Calculated formation energy, effective hole mass and minimum direct gap for 10 crystals that contain selenium (LDA, GPAW). Mean atomic masses were taken from the formulae and are not outputs of the runs.

```
crystal     structure  mean atomic mass (u)  formation energy (eV/atom)  hole mass (mₑ)  minimum direct gap (eV)
Ga2Cu2Se3S         C2                    67                     -0.5180            0.15                     0.38
In2SeS          P-6m2                    85                     -0.5405            0.15                     0.46
Be2Cd2SeS3       Pmm2                    52                     -0.7939            0.42                     1.37
Al3Ga5Se8        P3m1                    66                     -0.6057            0.28                     1.15
WSeS            P-3m1                    98                     -0.8199            0.77                     1.77
Mg8SeS7          P3m1                    31                     -1.4808            0.69                     2.70
Cs4WSeO6           P3                    74                     -1.8560            1.28                     2.22
Ga2In2Se3S       P3m1                    80                     -0.5258            0.31                     0.55
GaInSe3            Cm                    84                     -0.4550            0.64                     0.56
Mg2AlCuSe4      I-42m                    57                     -0.9135            0.56                     1.46
```

Taking only the 4 crystals that contain gallium gives a mean effective hole mass of 0.35 mₑ. All other entries give 0.65 mₑ. The minimum direct gap broadly follows the effective hole mass: a larger effective hole mass usually comes with a larger minimum direct gap. GaInSe3 goes against this: its effective hole mass is larger than that of Be2Cd2SeS3 (0.64 mₑ against 0.42 mₑ), yet its minimum direct gap of 0.56 eV is smaller than the 1.37 eV of Be2Cd2SeS3.